The mean nearest-neighbour distance, density and band gap listed here for 14 crystals that contain magnesium are calculated values (SCAN, VASP 6.6.1).

| crystal | structure | mean nearest-neighbour distance (Å) | density (g/cm³) | band gap (eV) |
|---|---|---|---|---|
| Sr2Li2Mg2O5 | P-3m1 | 2.197 | 4.126 | 3.6 |
| LiMgN | half-Heusler | 2.142 | 2.483 | 3.0 |
| Mg2TeS | P3m1 | 2.532 | 3.134 | 2.1 |
| LiMgP | half-Heusler | 2.585 | 1.941 | 1.9 |
| LiMgAs | half-Heusler | 2.663 | 3.031 | 1.8 |
| MgCdO2 | P-4m2 | 2.031 | 5.059 | 1.5 |
| MgZrN2 | R-3m | 2.236 | 5.228 | 1.4 |
| Mg3In | P6_3/mmc | 3.128 | 3.559 | 0.0 |
| SrMg2AlIn | I4mm | 2.924 | 3.484 | 0.0 |
| PrMg2Cd | Heusler | 3.141 | 5.252 | 0.0 |
| SrMg2InGe | I4mm | 2.880 | 4.267 | 0.0 |
| Li2MgTl | Heusler | 2.858 | 5.606 | 0.0 |
| NaMg14Nb | P-6m2 | 3.070 | 2.127 | 0.0 |
| MgSc2Ga2 | P4/mbm | 2.699 | 4.273 | 0.0 |

Crystals with a larger mean nearest-neighbour distance tend to have a smaller band gap. The tendency fails for Mg2TeS compared with MgCdO2. Its mean nearest-neighbour distance is larger (2.532 Å against 2.031 Å), but its band gap is larger (2.1 eV against 1.5 eV).

Compared with MgZrN2, LiMgP too combines a larger mean nearest-neighbour distance (2.585 Å against 2.236 Å) with a larger band gap (1.9 eV against 1.4 eV). Of all entries, PrMg2Cd reaches the largest mean nearest-neighbour distance, 3.141 Å, while MgCdO2 has the smallest mean nearest-neighbour distance, 2.031 Å.